### Films that contain tantalum: work function and density of states near the Fermi level

Here we collect 7 films that contain tantalum. For each, the work function and density of states near the Fermi level were calculated with PBEsol, using SIESTA. We take the crystal structures as relaxed earlier with PBE.

| crystal | crystal structure | film | work function (eV) | DOS within 0.2 eV of the Fermi level (states/eV per atom) |
|---|---|---|---|---|
| Ta2WSi6(001) | C222 | 19.7 Å | 4.061 | 0.48 |
| TaNi2(110) | I4/mmm | 6.7 Å | 4.345 | 0.66 |
| TaNbCN(100) | Imm2 | 4.5 Å | 3.756 | 0.74 |
| TaRuN(100) | P4/nmm | 4.5 Å | 4.049 | 0.86 |
| Ta2Si(101) | I4/mcm | 5.9 Å | 3.787 | 0.87 |
| TaW(100) | Cmmm | 8.1 Å | 3.336 | 1.05 |
| Ta3Nb2W5(100) | – | 8 Å, Nb at the surface | 3.345 | 1.07 |

Crystals with a higher density of states near the Fermi level mostly have a smaller work function, although this is a tendency rather than a strict rule. Not every pair follows this. Although TaNi2(110) has a higher density of states near the Fermi level than Ta2WSi6(001) (0.66 states/eV per atom against 0.48 states/eV per atom), its work function is larger (4.345 eV against 4.061 eV). The work function ranges from 3.336 eV for TaW(100) up to 4.345 eV for TaNi2(110).